### Calculated maximum atomic spin moments of crystals of three elements

For 16 crystals of three elements we collect here the maximum atomic spin moments, obtained from calculations with LDA in Quantum ESPRESSO 7.5. The crystal structures had been relaxed beforehand with PBEsol. Unlike the other columns, the mean atomic mass is not calculated but read off from the formula.

```
crystal,mean atomic mass (u),max. spin moment of an atom (μB)
FeCoP (P-62m),48.58,1.7
MgFeF4 (Cmmm),26.02,3.4
Cr2FeS4 (spinel),41.15,2.6
MnBe2Co (Heusler),32.97,2.3
Cd5CoO6 (P3m1),59.75,2.4
FeNi2Pt (Pmm2),92.08,2.9
FeCoPt2 (P4/mmm),126.23,3.0
MnCoPd (I4mm),73.43,2.7
Fe2SbSe (P-6m2),78.11,1.3
CoNi2Cu (P3m1),59.97,1.7
FeNiB2 (Imma),34.04,0.7
TiCo2Sn (Heusler),71.11,0.8
FeNi2Pd (Pmm2),69.91,3.0
MnCuSb (I-4m2),80.08,3.7
MnFeCo (Cmmm),56.57,2.4
Co7W3Mo3 (R3m),96.30,0.9
```

Of the crystals in the table, MnCuSb has the largest maximum atomic spin moment, at 3.7 μB, and FeNiB2 the smallest, at 0.7 μB. Knowing the mean atomic mass of a crystal here tells us little about its maximum atomic spin moment, since the two do not appear to be related in any clear way. It is instructive to look at TiCo2Sn and FeNi2Pd. Their mean atomic mass hardly differs (71.11 u, 69.91 u), but the maximum atomic spin moment of TiCo2Sn is 0.8 μB and that of FeNi2Pd is 3.0 μB.